### Calculated values of distance to the site's neighbours, substitution energy and change in volume per atom across point defects in crystals that contain niobium

Using MACE-MPA-0 as implemented in MACE 0.3.16, we computed the distance to the site's neighbours, substitution energy and change in volume per atom of 12 point defects in crystals that contain niobium. The table below summarizes these values.

\begin{tabular}{lrrrrr}
\hline
crystal & crystal structure & defect & mean distance to neighbours (Å) & substitution energy (eV) & change in volume (\%) \\
\hline
Nb5Si3 & I4/mcm & Zn-doped, cell of 32 atoms & 2.815 & 1.8 & 0.60 \\
Nb2CS & P6\_3/mmc & B-doped, cell of 32 atoms & 2.244 & -0.4 & -0.26 \\
NbAs & I4\_1md & W-doped, cell of 36 atoms & 2.595 & 1.5 & -0.44 \\
TaNb3Al12 & Pmmm & Ti-doped, cell of 32 atoms & 2.793 & 0.1 & -0.01 \\
ZrNb3C4 & R-3m & O-doped, cell of 32 atoms & 2.363 & -2.5 & 0.21 \\
NbWC & P4/nmm & Zr-doped, cell of 24 atoms & 2.300 & -0.6 & 1.13 \\
Nb6As5P & C2 & Ge-doped, cell of 36 atoms & 2.635 & 0.6 & 0.14 \\
NbAlCo2 & Heusler & Fe-doped, cell of 32 atoms & 2.549 & -0.1 & -0.11 \\
TaNb3N4 & Cm & P-doped, cell of 24 atoms & 2.370 & 2.6 & 3.54 \\
Nb3Te & Pm-3n & I-doped, cell of 32 atoms & 3.052 & 2.7 & -0.26 \\
Nb3Ge & Pm-3n & W-doped, cell of 32 atoms & 2.974 & 0.4 & -0.45 \\
Ta3NbC4 & P-6m2 & O-doped, cell of 32 atoms & 2.210 & -2.1 & -0.33 \\
\hline
\end{tabular}

No clear connection between the change in volume per atom and the distance to the site's neighbours emerges from these values. Among these crystals, P-doped TaNb3N4 has the largest change in volume per atom at 3.54 %, while W-doped Nb3Ge has the smallest at -0.45 %.

The defects are neutral, and their energies refer to atoms exchanged with the pure elements.